**Calculated electron affinity, ionisation energy and minimum direct gap for films that contain aluminium**

For 7 films that contain aluminium I calculated the electron affinity, ionisation energy and minimum direct gap with HSE06@PBE, using GPAW, and collected the results in the table below. Before these calculations, the structures had been relaxed with a different method, r2SCAN.

```
crystal         crystal structure    film  electron affinity (eV)  ionisation energy (eV)  minimum direct gap (eV)
AlGa2As2P(010)                 Cm   5.9 Å                     4.7                    5.69                      1.4
AlGa2InP4(010)                 Cm   7.8 Å                     3.5                    5.95                      2.6
AlP(11-20)               wurtzite   9.7 Å                     3.6                    6.25                      2.8
GaAlP2(11-20)                P3m1   3.8 Å                     3.5                    6.36                      3.0
AlGa2N3(100)               Cmc2_1  14.2 Å                     3.2                    6.81                      3.6
NbAlO4(001)                  C2/m  18.5 Å                     2.9                    8.13                      5.4
Al2O3(100)                   C2/m  17.2 Å                     1.9                    8.15                      6.5
```

In this table the ranking by minimum direct gap follows the ranking by ionisation energy exactly, all the way through.